Computed bulk modulus, lattice parameter a and Young's modulus: crystals of space group P31m that contain arsenic

The bulk modulus, lattice parameter a and Young's modulus shown here for 11 crystals of space group P31m that contain arsenic are calculated values. Tblite was used, with GFN1-xTB as the method. The mean atomic mass is not a calculated result but follows from the formula.

```
crystal        bulk modulus (GPa)  a (Å)  mean atomic mass (u)  Young's modulus (GPa)
Ga6As3P2N                    65.2   6.79                    60                   89.3
Al6SbAs3P2                   70.0   6.83                    48                   78.3
Al5GaAs3P3                   67.9   6.82                    44                   86.2
AlGa5As6                     51.1   7.00                    69                   72.1
Al6AsP5                      69.3   6.79                    33                   92.1
Al3Ga2BAs6                   72.6   6.71                    57                   90.0
Al5GaAs6                     65.4   6.84                    55                   74.9
AlGa2In3As3P3                64.4   7.01                    69                   67.8
Ga5InAs3P3                   65.5   6.98                    65                   84.3
In6SbAs2P3                   59.1   7.41                    88                   48.1
B6AsP2N3                    210.9   5.12                    20                  378.0
```

Among the listed crystals, the lattice parameter a is largest for In6SbAs2P3, at 7.41 Å, and smallest for B6AsP2N3, at 5.12 Å. Lattice parameter a and Young's modulus tend to run in opposite directions: where the lattice parameter a is larger, the Young's modulus is mostly lower. Al6AsP5 and Al3Ga2BAs6 go against this. Although the lattice parameter a of Al6AsP5 (6.79 Å) is larger than that of Al3Ga2BAs6 (6.71 Å), a higher Young's modulus is obtained for Al6AsP5: 92.1 GPa against 90.0 GPa. The mean lattice parameter a is 7.13 Å for the 3 crystals that contain indium and 6.61 Å for all others.